The table below lists effective hole mass and band gap for 9 crystals of space group Pm that contain selenium, all calculated with PBE in CP2K 2026.2. All calculations start from structures already relaxed with PBE+D3(BJ).

```
crystal      hole mass (mₑ)  band gap (eV)
ZrPtSe2S2              0.65           0.34
Zr4Se3S5               0.38           0.40
ZrHf3Se4S4             0.73           0.40
ScSb3Te4Se2            0.13           0.42
Mo2TeSeS2              1.00           0.56
Zr4SeS7                0.33           0.66
Sn4Se3S5               0.60           0.73
W3MoTe2Se6             0.95           0.79
Hf4SeS7                0.34           0.81
```

Of all entries, Hf4SeS7 shows the largest band gap, 0.81 eV, and ZrPtSe2S2 the smallest, 0.34 eV. Band gap and effective hole mass show no clear relation here. Splitting the table, the 4 crystals that contain zirconium average 0.45 eV in band gap, and the others 0.66 eV.